Here we summarize WC calculations in SIESTA of the band gap and mean nearest-neighbour distance for 12 single layers.

```
crystal	band gap (eV)	mean nearest-neighbour distance (Å)
HfTe3	0.00	2.92
TaMoTe3Se	0.00	2.67
HfTeS	0.00	2.65
CrSbS3	0.00	2.41
TaNbBi2Se8	0.00	2.64
MgO	3.41	2.00
BiSbSe3	0.72	2.88
ScAsTe2Se	0.58	2.81
TaMoTeSe3	0.00	2.60
ReMoSe4	0.00	2.53
NiIF	0.00	2.34
TaMoTe2Se2	0.00	2.63
```

Of all the crystals listed, HfTe3 has the largest mean nearest-neighbour distance (2.92 Å) and MgO the smallest (2.00 Å). In this table there is no clear relation between the band gap and the mean nearest-neighbour distance.